**Table of band gap, Young's modulus and elastic constant C33 for crystals of space group P-3m1**

Using PBEsol in CP2K 2026.2, we calculate the band gap, Young's modulus and elastic constant C33 for each of 14 crystals of space group P-3m1. The table shows the values.

| crystal | band gap (eV) | Young's modulus (GPa) | C33 (GPa) |
|---|---|---|---|
| Y2O3 | 4.1 | 141.3 | 187.2 |
| La2O3 | 3.7 | 117.2 | 137.4 |
| CsLiI2 | 3.2 | 16.8 | 39.6 |
| Al2GaInO6 | 2.4 | 239.9 | 324.0 |
| Al2GaInS6 | 0.9 | 82.7 | 168.4 |
| CdPb2S3 | 0.6 | 69.2 | 92.9 |
| CrAgS2 | 0.3 | 48.2 | 134.3 |
| Hf2P2S | 0.2 | 92.2 | 174.5 |
| ZrPb2O6 | 0.0 | 152.3 | 120.8 |
| Bi2SbTe3 | 0.0 | 43.3 | 47.9 |
| Zn2PbN2 | 0.0 | 133.6 | 178.1 |
| AlIn2Sb3 | 0.0 | 34.8 | 63.3 |
| SiSn | 0.0 | 50.0 | 105.4 |
| SiGe | 0.0 | 127.5 | 178.6 |

Of all entries, Al2GaInO6 shows the highest elastic constant C33 (324.0 GPa) and CsLiI2 the lowest elastic constant C33 (39.6 GPa). The Young's modulus tends to rise with the elastic constant C33: where the elastic constant C33 is higher, the Young's modulus is mostly higher too.

Hf2P2S and ZrPb2O6 go against this tendency. The elastic constant C33 of Hf2P2S is higher (174.5 GPa against 120.8 GPa), yet its Young's modulus is lower (92.2 GPa against 152.3 GPa). A second exception involves CrAgS2 and CdPb2S3: CrAgS2 has the higher elastic constant C33 (134.3 GPa against 92.9 GPa), yet its Young's modulus is lower than that of CdPb2S3 (48.2 GPa against 69.2 GPa).